Calculated maximum shift of a host atom and outward shift of the neighbours for 18 point defects in crystals that contain selenium are given in the table. The calculations used MACE-MPA-0+D3(BJ) as implemented in MACE 0.3.16.

```
crystal       crystal structure                                                                  defect  max. shift of a host atom (Å)  mean outward shift of neighbours (Å)
Ga2SeS                     P3m1                               S vacancy (site 4 of 4), cell of 47 atoms                          0.487                                -0.430
GaSe                          –                              Se-on-Ga antisite, sheet, cell of 36 atoms                          0.394                                 0.275
W3MoSe8                    Pmm2                              Se vacancy (site 1 of 4), cell of 23 atoms                          0.274                                -0.183
Mg3Zn3Cd2Se8               Cmm2                              Mg vacancy (site 2 of 2), cell of 31 atoms                          0.256                                -0.200
Mo2Se3S                   P-6m2                       Se-on-Mo antisite (site 2 of 3), cell of 36 atoms                          0.238                                 0.109
MoSeS                        Cm                     Mo vacancy (next to 2 S and 4 Se), cell of 23 atoms                          0.235                                -0.131
TiSnSe2S2                  P3m1                             Se vacancy (next to 3 Ti), cell of 23 atoms                          0.228                                 0.208
SrMgTeSe                    R3m                                            Mg vacancy, cell of 27 atoms                          0.183                                 0.107
BiSbTe2Se                  C2/m                                     Se-on-Bi antisite, cell of 30 atoms                          0.174                                -0.011
W2TeSeS2                   P3m1                      W vacancy (next to 3 S and 3 Te), cell of 23 atoms                          0.172                                -0.088
Ga8Te4Se3S                 P3m1                        S-on-Te antisite (site 3 of 4), cell of 48 atoms                          0.152                                -0.151
WMoSe2S2                  P-6m2  Mo vacancy, −1.5% biaxial strain in the (0001) plane, cell of 23 atoms                          0.145                                -0.139
HfSeS                     P-3m1                                            Se vacancy, cell of 23 atoms                          0.131                                 0.129
WMoSe4                    P-6m2                                      Mo-on-W antisite, cell of 24 atoms                          0.123                                 0.003
W2Se3S                     P3m1                                      Se-on-S antisite, cell of 24 atoms                          0.110                                -0.068
Zn2SeS                     P3m1                        S-on-Se antisite (site 2 of 2), cell of 32 atoms                          0.100                                -0.082
Al2TeSe                       –                              Se-on-Te antisite, sheet, cell of 36 atoms                          0.089                                -0.059
Mo2SeS3                    Pmm2                               S vacancy (site 2 of 3), cell of 23 atoms                          0.079                                -0.005
```

Within this table, knowing the maximum shift of a host atom of a crystal tells one little about its outward shift of the neighbours.